## Computed maximum gap near the Fermi level, distance to the site's neighbours and change in volume per atom of cadmium-doped crystals

The table below lists maximum gap near the Fermi level, distance to the site's neighbours and change in volume per atom for 11 cadmium-doped crystals, all calculated with PBE in GPAW.

| crystal | crystal structure | defect | max. gap near the Fermi level (eV) | mean distance to neighbours (Å) | change in volume (%) |
|---|---|---|---|---|---|
| AlGa2As3 | Cm | Cd-doped, cell of 24 atoms | 0.302 | 2.61 | 1.5 |
| In2S3 | R-3c | Cd-doped, cell of 30 atoms | 0.307 | 2.70 | 0.2 |
| Al2SbP | P-4m2 | Cd-doped, cell of 32 atoms | 0.388 | 2.68 | 0.8 |
| Zn2TeSe | R3m | Cd-doped, cell of 28 atoms | 0.421 | 2.74 | 1.6 |
| AlIn5P6 | Pm | Cd-doped, cell of 24 atoms | 0.724 | 2.55 | -0.2 |
| MnS | R-3m | Cd-doped, cell of 28 atoms | 0.772 | 2.67 | 1.8 |
| ZnS | zinc blende | Cd-doped, cell of 32 atoms | 1.919 | 2.52 | 1.6 |
| NaH | I4/mmm | Cd-doped, +1% biaxial strain in the (001) plane, cell of 32 atoms | 2.123 | 2.39 | 0.0 |
| Al3InO6 | R3 | Cd-doped, cell of 40 atoms | 3.336 | 2.26 | 0.3 |
| NaF | rock salt | Cd-doped, cell of 32 atoms | 4.125 | 2.49 | 3.6 |
| BPO4 | I-4 | Cd-doped, cell of 30 atoms | 5.083 | 2.12 | 15.6 |

The maximum gap near the Fermi level is largest for Cd-doped BPO4, at 5.083 eV, and smallest for Cd-doped AlGa2As3, at 0.302 eV. Sorting by distance to the site's neighbours mostly sorts by maximum gap near the Fermi level in reverse: crystals with a larger distance to the site's neighbours generally show a smaller maximum gap near the Fermi level. Cd-doped Zn2TeSe and Cd-doped AlGa2As3 are a case where it does not hold. Cd-doped Zn2TeSe has 2.74 Å for distance to the site's neighbours and Cd-doped AlGa2As3 has 2.61 Å, yet the maximum gap near the Fermi level of Cd-doped Zn2TeSe is larger, at 0.421 eV against 0.302 eV.